We calculated the work function and density of states near the Fermi level of 16 films with (100) faces that contain silicon with PBE in GPAW. The results are collected in the table below. The crystal structures were relaxed beforehand with a different method, PBEsol.

| crystal | crystal structure | film | work function (eV) | DOS within 0.2 eV of the Fermi level (states/eV per atom) |
|---|---|---|---|---|
| WMoSi4(100) | C2/m | 15.7 Å | 4.46 | 0.3 |
| Pt4Si2GeSn(100) | – | 7 Å, Sn at the surface | 4.68 | 0.4 |
| Zr2Pt6Si3Ge(100) | – | 7 Å, Zr at the surface | 3.10 | 0.4 |
| CoNiSi4(100) | Pmmn | 7.5 Å | 4.98 | 0.4 |
| TiPt4Si2Ge(100) | – | 7 Å, Ti at the surface | 4.28 | 0.4 |
| Pt2Si(100) | I4/mmm | 9.8 Å | 5.17 | 0.4 |
| HfSi2(100) | Fddd | 5.0 Å | 3.67 | 0.4 |
| PdPtSiGe(100) | Pmn2_1 | 5.4 Å | 4.60 | 0.4 |
| HfTiSi3Ge(100) | C2 | 8.6 Å | 4.07 | 0.5 |
| Si3GeC2(100) | Imm2 | 4.8 Å | 5.05 | 0.5 |
| CoNiSiGe(100) | P2_1 | 13.5 Å | 4.59 | 0.5 |
| TiSi(100) | – | 13 Å, Si at the surface | 2.91 | 0.5 |
| TiWSi2Ge2(100) | C2 | 8.3 Å | 4.39 | 0.6 |
| NiSi(100) | Pnma | 7.7 Å | 4.84 | 0.6 |
| ZrTiSi2(100) | – | 10 Å, Zr at the surface | 3.57 | 0.6 |
| TaPtSi2(100) | Pmn2_1 | 3.5 Å | 4.44 | 0.8 |

For these crystals, the work function and the density of states near the Fermi level are not related in any obvious way. For WMoSi4(100) and TaPtSi2(100), the work function is 4.46 eV and 4.44 eV, respectively, which is nearly the same. The density of states near the Fermi level is 0.3 states/eV per atom and 0.8 states/eV per atom, which is clearly different. Split the table in two groups. The 5 crystals that contain titanium have a mean work function of 3.84 eV, and all others have a mean of 4.51 eV. Pt2Si(100) has the largest work function, 5.17 eV. TiSi(100) has the smallest, 2.91 eV.